Band gaps for a set of crystals of space group P3m1

For 9 crystals of space group P3m1, the band gaps were calculated with PBE0, using VASP 6.6.1, and are collected in the table below. The structures used here come from an earlier relaxation with PBEsol. Of the listed quantities, the mean atomic mass is the one that does not depend on the calculations, since the formula determines it.

```json
[
  {"crystal": "TiSiC2", "mean atomic mass (u)": 25, "band gap (eV)": 2.18},
  {"crystal": "YScO3", "mean atomic mass (u)": 36, "band gap (eV)": 6.13},
  {"crystal": "CdZnS2", "mean atomic mass (u)": 60, "band gap (eV)": 3.20},
  {"crystal": "ZrHfTiPb3O9", "mean atomic mass (u)": 72, "band gap (eV)": 4.80},
  {"crystal": "Zn4TeSe2S", "mean atomic mass (u)": 72, "band gap (eV)": 2.12},
  {"crystal": "Cd2TeS", "mean atomic mass (u)": 96, "band gap (eV)": 1.57},
  {"crystal": "MgZnCd2Te4", "mean atomic mass (u)": 103, "band gap (eV)": 2.54},
  {"crystal": "MnHgTeSe", "mean atomic mass (u)": 116, "band gap (eV)": 1.49},
  {"crystal": "HgCdSe2", "mean atomic mass (u)": 118, "band gap (eV)": 1.30}
]
```

Crystals with a larger band gap tend to have a lower mean atomic mass, though not without exception. The trend does not hold for ZrHfTiPb3O9 and TiSiC2. Although ZrHfTiPb3O9 has the larger band gap, 4.80 eV compared with 2.18 eV, its mean atomic mass of 72 u is higher than that of TiSiC2, 25 u. The largest band gap belongs to YScO3, at 6.13 eV. The smallest band gap belongs to HgCdSe2, at 1.30 eV.